A look at minimum direct gaps in crystals that contain zinc

Calculations with PBEsol, run in Quantum ESPRESSO, supplied the minimum direct gaps of the 10 crystals that contain zinc collected in the table below. All values refer to crystal structures that were relaxed beforehand with PBE. The mean atomic mass shown alongside follows from the formula alone and is not a calculated result.

| crystal | structure | minimum direct gap (eV) | mean atomic mass (u) |
|---|---|---|---|
| ZnCdSe2 | P3m1 | 0.5 | 84 |
| Zn6Se5S | P3m1 | 1.1 | 68 |
| Zn2GeSnO6 | R3 | 1.1 | 42 |
| Zn3Pb3TeSe3S2 | P31m | 1.2 | 104 |
| MgZnIn4O8 | F-43m | 1.4 | 48 |
| MgSc4ZnN4F4 | F-43m | 1.9 | 29 |
| Zn2As2O7 | C2/m | 2.1 | 36 |
| Mg3ZnO4 | P2_1/m | 3.1 | 25 |
| Mg3ZnO4 | C2/m | 3.4 | 25 |
| ZnSiO3 | Ibam | 3.5 | 28 |

In most cases, the crystals with the larger minimum direct gap turn out to be the ones with the lower mean atomic mass. Zn3Pb3TeSe3S2 and Zn6Se5S go against the tendency: Zn3Pb3TeSe3S2 has the larger minimum direct gap of the two (1.2 eV against 1.1 eV), while its mean atomic mass is higher (104 u against 68 u).

The 3 crystals in the table that contain selenium have a mean minimum direct gap of 0.9 eV, compared with 2.4 eV for the rest. The minimum direct gap spans a range from 0.5 eV for ZnCdSe2 up to 3.5 eV for ZnSiO3.